This table holds calculated values of the degree of spin polarisation near the Fermi level and density of states near the Fermi level for 17 crystals of two elements. All calculations used SCAN and were run in VASP. We did not relax the structures with the same method: that step was done with PBEsol.

```
crystal,structure,degree of spin polarisation (%),DOS within 0.2 eV of the Fermi level (states/eV per atom)
LaCo5,P6/mmm,77,1.232
Ni3Pt,R-3m,73,1.135
YCo5,P6/mmm,77,1.125
MnW,R-3m,10,0.974
CoNi,CsCl type,67,0.897
FePt,WC type,59,0.827
FeTe,NiAs type,33,0.806
MnW,Cmm2,31,0.789
Co3Ir,Cu3Au type,30,0.784
Co4Rh,R-3m,64,0.781
Co2Cu,I4/mcm,62,0.763
Ru3Sn2,R-3m,30,0.738
CoPd,CsCl type,74,0.647
FeCu,WC type,51,0.610
FeO,rock salt,100,0.593
VO2,rutile,100,0.432
CrSb2,Pnnm,31,0.304
```

The degree of spin polarisation near the Fermi level does not follow the density of states near the Fermi level in any clear way in this set. Of all entries, LaCo5 has the highest density of states near the Fermi level (1.232 states/eV per atom), while CrSb2 has the lowest (0.304 states/eV per atom).